# Calculated band gap, electron affinity and mean nearest-neighbour distance for films with (110) faces

Below are the band gap, electron affinity and mean nearest-neighbour distance of 6 films with (110) faces, all computed with PBE using VASP.

| crystal | crystal structure | film | band gap (eV) | electron affinity (eV) | mean nearest-neighbour distance (Å) |
|---|---|---|---|---|---|
| Na2Te(110) | antifluorite | 7.8 Å | 1.847 | 2.716 | 3.10 |
| NaBr(110) | rock salt | 4.3 Å | 3.899 | 2.353 | 2.81 |
| AlAs(110) | zinc blende | 4.0 Å | 1.929 | 3.703 | 2.41 |
| GaN(110) | zinc blende | 8.0 Å | 1.399 | 4.321 | 1.92 |
| LiAgF2(110) | I-42d | 5.5 Å | 2.362 | 3.871 | 1.90 |
| SiO2(110) | I-42d | 12.5 Å | 3.689 | 4.481 | 1.60 |

The largest band gap belongs to NaBr(110) at 3.899 eV, the smallest band gap to GaN(110) at 1.399 eV. No clear trend connects mean nearest-neighbour distance with band gap in this table.